## Table of density of states near the Fermi level, density and volume per atom for crystals of space group P6_3/mmc

Below are 8 crystals of space group P6_3/mmc with their density of states near the Fermi level, density and volume per atom, each calculated with PBEsol using the unnamed code.

```
crystal  DOS within 0.2 eV of the Fermi level (states/eV per atom)  density (g/cm³)  volume per atom (Å³)
Ru2B3                                                          0.2              8.4                   9.2
Ag3Pd                                                          0.3             11.1                  16.1
Zr2InC                                                         0.3              7.2                  17.9
Al3Ag                                                          0.4              4.4                  17.8
Ti2Al                                                          1.1              4.2                  16.1
Sc2Si                                                          1.3              3.5                  18.4
Mn3Si                                                          1.4              7.3                  10.9
MgTi2                                                          1.8              3.7                  17.8
```

The table places Sc2Si at the top in volume per atom with 18.4 Å³ and Ru2B3 at the bottom with 9.2 Å³. Crystals with a larger volume per atom tend to have a lower density, though not in every case. Zr2InC runs against this trend. Its volume per atom is larger than that of Ti2Al (17.9 Å³ against 16.1 Å³), yet its density is higher (7.2 g/cm³ against 4.2 g/cm³). Ti2Al packs its atoms more closely, yet Zr2InC has the higher density. The reason is the heavier atoms of Zr2InC, with a mean atomic mass of 77.32 u compared with 40.91 u. Zr2InC and MgTi2 have nearly the same volume per atom (17.9 Å³ and 17.8 Å³) but clearly different densities (7.2 g/cm³ and 3.7 g/cm³).